The minimum direct gap, ionisation energy and electron affinity shown for the following 11 films that contain oxygen were obtained by calculation, with HSEsol as the method and the unnamed code as the code. The structures used here come from an earlier relaxation with PBE.

```
crystal         crystal structure    film  minimum direct gap (eV)  ionisation energy (eV)  electron affinity (eV)
KLaHf2O6(100)                Imm2   5.9 Å                      5.0                   6.308                    1.54
TiO2(110)                    C2/m   3.6 Å                      4.7                   8.641                    3.89
HfTiO4(001)                  P2/c   5.1 Å                      4.6                   7.179                    2.60
TiWO5(100)                 Pmn2_1   3.8 Å                      4.2                   8.104                    3.86
AgReO4(001)                I4_1/a  11.6 Å                      3.9                   8.681                    4.83
MgTiO3(0001)                  R-3  14.0 Å                      3.8                   5.218                    1.47
TaVO5(100)                 Pmn2_1   3.8 Å                      3.7                   8.100                    4.39
AlInO3(11-20)                 R3m   8.2 Å                      2.9                   7.507                    4.64
TiSiO4(100)                  Cmmm  15.7 Å                      2.4                   8.749                    6.34
CoAgO2(11-20)            P6_3/mmc   7.2 Å                      1.9                   5.947                    4.05
MgZn2CdO4(010)               Amm2   8.0 Å                      0.6                   5.655                    5.05
```

As a rule, the electron affinity is smaller where the minimum direct gap is larger, though the trend is not strict. The trend does not hold for TiO2(110) and MgTiO3(0001). Although TiO2(110) has a larger minimum direct gap (4.7 eV versus 3.8 eV), its electron affinity is larger, at 3.89 eV compared with 1.47 eV. Among these crystals, TiSiO4(100) has the largest electron affinity (6.34 eV) and MgTiO3(0001) the smallest (1.47 eV).